## Crystals that contain potassium: minimum direct gaps

This section reports minimum direct gaps of 12 crystals that contain potassium, computed with r2SCAN in GPAW 26.7.0. The input structures were relaxed with PBEsol prior to this work. The column of mean atomic mass is included for reference and is determined by composition alone.

| crystal | structure | minimum direct gap (eV) | mean atomic mass (u) |
|---|---|---|---|
| KPH2SO3 | Cm | 5.413 | 19.02 |
| KNa2AlF6 | Fm-3m | 6.206 | 22.60 |
| KNbO3 | P4mm | 2.897 | 36.00 |
| K2PdC2 | P-3m1 | 1.523 | 41.73 |
| KAuF6 | R-3m | 2.695 | 43.76 |
| K2TaNbO6 | Pmm2 | 2.461 | 44.80 |
| K2SnCl6 | Fm-3m | 2.928 | 45.51 |
| KBaNbSnO6 | F-43m | 3.878 | 48.40 |
| KLiTe | P6_3/mmc | 3.074 | 57.88 |
| K4CdBi2 | R-3m | 0.843 | 98.11 |
| KNaHgTe2 | P-4m2 | 0.199 | 103.58 |
| RbKPtI6 | F-43m | 0.476 | 120.12 |

There is a tendency for the mean atomic mass to be lower in crystals whose minimum direct gap is larger, with some exceptions. A counterexample is KLiTe against K2PdC2: its minimum direct gap is larger (3.074 eV against 1.523 eV), but its mean atomic mass of 57.88 u is higher than the 41.73 u of K2PdC2. A further exception is KBaNbSnO6. Its minimum direct gap is larger than that of KNbO3 (3.878 eV against 2.897 eV), yet its mean atomic mass is higher (48.40 u against 36.00 u). In this table the minimum direct gap is largest for KNa2AlF6 and smallest for KNaHgTe2, with values of 6.206 eV and 0.199 eV.